**Gold-doped crystals: gap between filled and empty levels and maximum atomic spin moment**

The gap between filled and empty levels and maximum atomic spin moment given here for 8 gold-doped crystals come from HSE06@PBE calculations in GPAW 26.7.0. Before these calculations, each structure was relaxed with PBE.

| crystal | crystal structure | defect | gap between filled and empty levels (eV) | max. spin moment of an atom (μB) |
|---|---|---|---|---|
| Zn2SiO4 | I-42d | Au-doped, cell of 28 atoms | 1.657 | 0.445 |
| Mg2SnS4 | Pnma | Au-doped, cell of 28 atoms | 0.809 | 0.286 |
| ZnBeO2 | I-42d | Au-doped, cell of 32 atoms | 1.231 | 0.318 |
| MgSn2O3 | P2_1/m | Au-doped, cell of 24 atoms | 1.554 | 0.456 |
| MgF2 | rutile | Au-doped, +1.5% biaxial strain in the (001) plane, cell of 24 atoms | 2.580 | 0.652 |
| BeBr2 | P3_121 | Au-doped, cell of 27 atoms | 0.923 | 0.310 |
| MgZnH4O4 | – | Au-doped, sheet, cell of 40 atoms | 2.307 | 0.506 |
| HgSO4 | – | Au-doped, sheet, cell of 24 atoms | 1.934 | 0.450 |

As a rule, the gap between filled and empty levels is larger where the maximum atomic spin moment is larger. Au-doped MgSn2O3 and Au-doped Zn2SiO4 run against the tendency. Au-doped MgSn2O3 has the larger maximum atomic spin moment, 0.456 μB against 0.445 μB, yet the smaller gap between filled and empty levels, 1.554 eV against 1.657 eV. Au-doped MgF2 has the largest maximum atomic spin moment in the table (0.652 μB), Au-doped Mg2SnS4 the smallest maximum atomic spin moment (0.286 μB).